## Maximum zone-centre phonon frequency without LO shift, lattice thermal conductivity at 300 K and minimum optical phonon frequency in a set of crystals of space group R3m

The table below gives the maximum zone-centre phonon frequency without LO shift, lattice thermal conductivity at 300 K and minimum optical phonon frequency of 17 crystals of space group R3m, calculated with PET-OMAD-S in UPET 0.3.1.

| crystal | max. phonon at Γ, no LO shift (cm⁻¹) | lattice thermal conductivity at 300 K (W/(m K)) | min. optical phonon at Γ (cm⁻¹) |
|---|---|---|---|
| Cd5Se4S | 272 | 6 | 24 |
| In5Sb4As | 204 | 8 | 25 |
| Zn5Te2Se3 | 231 | 10 | 30 |
| AlInAsP | 412 | 29 | 56 |
| Ga2In5N7 | 652 | 44 | 40 |
| Ga3In2Sb5 | 209 | 8 | 27 |
| GeSe | 143 | 4 | 95 |
| Ga2In5P7 | 353 | 27 | 32 |
| Zn2TeS | 296 | 10 | 49 |
| Al5Sb4As | 346 | 25 | 39 |
| Ga2In5Sb7 | 205 | 8 | 21 |
| AlIn4As5 | 347 | 13 | 31 |
| Ga3In2As2P3 | 354 | 15 | 36 |
| Sc3AlInN5 | 675 | 9 | 99 |
| Ga3In2N5 | 687 | 50 | 58 |
| AlInSbAs | 339 | 15 | 43 |
| Ga5Sb4As | 243 | 16 | 32 |

At 50 W/(m K), the lattice thermal conductivity at 300 K of Ga3In2N5 is the highest in the set. At the other end is GeSe, with 4 W/(m K). Crystals with a higher maximum zone-centre phonon frequency without LO shift tend to have a higher lattice thermal conductivity at 300 K as well. Compare Sc3AlInN5 with Al5Sb4As: the maximum zone-centre phonon frequency without LO shift is 675 cm⁻¹ for Sc3AlInN5 and 346 cm⁻¹ for Al5Sb4As, so Sc3AlInN5 has the higher maximum zone-centre phonon frequency without LO shift. Its lattice thermal conductivity at 300 K, however, is lower, 9 W/(m K) against 25 W/(m K). AlIn4As5 and Ga5Sb4As also run against the tendency: AlIn4As5 has the higher maximum zone-centre phonon frequency without LO shift (347 cm⁻¹ against 243 cm⁻¹), yet its lattice thermal conductivity at 300 K is lower (13 W/(m K) against 16 W/(m K)).